## Table of product of resistivity and mean free path and degree of spin polarisation near the Fermi level for crystals of space group I-4m2

Below you'll find 11 crystals of space group I-4m2 with their product of resistivity and mean free path and degree of spin polarisation near the Fermi level. These are calculated values. The method was PBEsol, run in VASP 6.6.1.

| crystal | resistivity × mean free path (×10⁻¹⁶ Ω m²) | degree of spin polarisation (%) |
|---|---|---|
| Ni2AuPd | 6.54 | 75.64 |
| CoNi2Pd | 6.12 | 74.22 |
| CoNiCu2 | 7.33 | 72.23 |
| FeCoNi2 | 7.05 | 67.01 |
| Ni2PdPt | 6.31 | 63.14 |
| AlCoNiCu | 10.07 | 62.23 |
| CoNiPt2 | 7.19 | 52.37 |
| CoCuPt2 | 8.52 | 47.88 |
| AlCoNiRh | 8.60 | 46.45 |
| AlCoNiRu | 7.87 | 29.07 |
| ZrCoNiSi2 | 10.26 | 9.85 |

Crystals with a higher degree of spin polarisation near the Fermi level mostly have a smaller product of resistivity and mean free path. It is a tendency, not a strict rule. AlCoNiCu is one case that doesn't fit. Its degree of spin polarisation near the Fermi level of 62.23 % is higher than the 29.07 % of AlCoNiRu. Its product of resistivity and mean free path of 10.07 ×10⁻¹⁶ Ω m² is larger than the 7.87 ×10⁻¹⁶ Ω m² of AlCoNiRu.

A further case is CoNiCu2 next to Ni2PdPt. The degree of spin polarisation near the Fermi level is 72.23 % for CoNiCu2 and 63.14 % for Ni2PdPt, which makes it higher for CoNiCu2. The product of resistivity and mean free path of CoNiCu2, at 7.33 ×10⁻¹⁶ Ω m², is still larger than that of Ni2PdPt, at 6.31 ×10⁻¹⁶ Ω m². The degree of spin polarisation near the Fermi level hardly differs between Ni2PdPt and AlCoNiCu (63.14 % and 62.23 %). The product of resistivity and mean free path does: 6.31 ×10⁻¹⁶ Ω m² for Ni2PdPt, 10.07 ×10⁻¹⁶ Ω m² for AlCoNiCu.